I ran SevenNet-0 calculations in SevenNet on 6 crystals with the rock-salt structure that contain carbon to get their shear modulus and volume per atom. The table gives the results.

| crystal | shear modulus (GPa) | volume per atom (Å³) |
|---|---|---|
| TiC | 160.22 | 10.184 |
| MoC | 37.13 | 10.494 |
| TaC | 128.28 | 11.274 |
| NbC | 135.75 | 11.426 |
| HfC | 151.91 | 12.571 |
| ZrC | 152.29 | 13.167 |

TiC has the highest shear modulus in the table, 160.22 GPa, and MoC the lowest, 37.13 GPa. In this set the shear modulus does not follow the volume per atom in any clear way. I find the shear modulus decreasing at every step of the series TiC 160.22 GPa, ZrC 152.29 GPa, HfC 151.91 GPa.